### Calculated maximum zone-centre phonon frequency without LO shift, density, formation energy and minimum optical phonon frequency for crystals of space group Pm

For this comparison I took 14 crystals of space group Pm and calculated their maximum zone-centre phonon frequency without LO shift, density, formation energy and minimum optical phonon frequency with PET-OMat-S, using UPET.

| crystal | max. phonon at Γ, no LO shift (cm⁻¹) | density (g/cm³) | formation energy (eV/atom) | min. optical phonon at Γ (cm⁻¹) |
|---|---|---|---|---|
| Si3Sn2C3 | 1071 | 4.3 | 0.686 | 28.7 |
| Si4GeSn2C | 617 | 4.2 | 0.286 | 54.9 |
| NiAg2Sn | 191 | 9.4 | 0.039 | 43.4 |
| AlFe3AuB7 | 829 | 6.9 | -0.009 | 49.2 |
| Mn3PdIrMo3 | 268 | 11.5 | -0.010 | 84.9 |
| AlGa2BiP4 | 412 | 4.5 | -0.188 | 48.6 |
| Ca2ZnGe3H2 | 1242 | 4.3 | -0.359 | 73.5 |
| NbNi2PtSi4 | 408 | 7.5 | -0.375 | 81.6 |
| Ni4Si3Ge | 393 | 6.5 | -0.421 | 137.3 |
| Pt5IrSi5Ge | 409 | 12.7 | -0.561 | 54.6 |
| AlGa5N6 | 710 | 5.5 | -0.669 | 122.5 |
| ZrHf3Ti4Si8 | 414 | 6.7 | -0.793 | 95.5 |
| ZrSi4GeN8 | 1037 | 3.8 | -0.938 | 74.4 |
| ScAlB2N4 | 1180 | 3.2 | -1.048 | 81.8 |

The highest density in the table belongs to Pt5IrSi5Ge, at 12.7 g/cm³, and the lowest to ScAlB2N4, at 3.2 g/cm³. I see a general tendency for the maximum zone-centre phonon frequency without LO shift to be lower when the density is higher. It is a tendency, not a law. The rule does not hold for AlFe3AuB7 compared with AlGa2BiP4. Its density is higher (6.9 g/cm³ versus 4.5 g/cm³), but its maximum zone-centre phonon frequency without LO shift is higher (829 cm⁻¹ versus 412 cm⁻¹). A further case is Ca2ZnGe3H2 compared with ZrSi4GeN8. Here Ca2ZnGe3H2 has the higher density (4.3 g/cm³, against 3.8 g/cm³ for ZrSi4GeN8), and still its maximum zone-centre phonon frequency without LO shift of 1242 cm⁻¹ is higher than the 1037 cm⁻¹ I obtained for ZrSi4GeN8. On average, the density is 4.2 g/cm³ for the 3 crystals that contain nitrogen and 7.1 g/cm³ for the rest.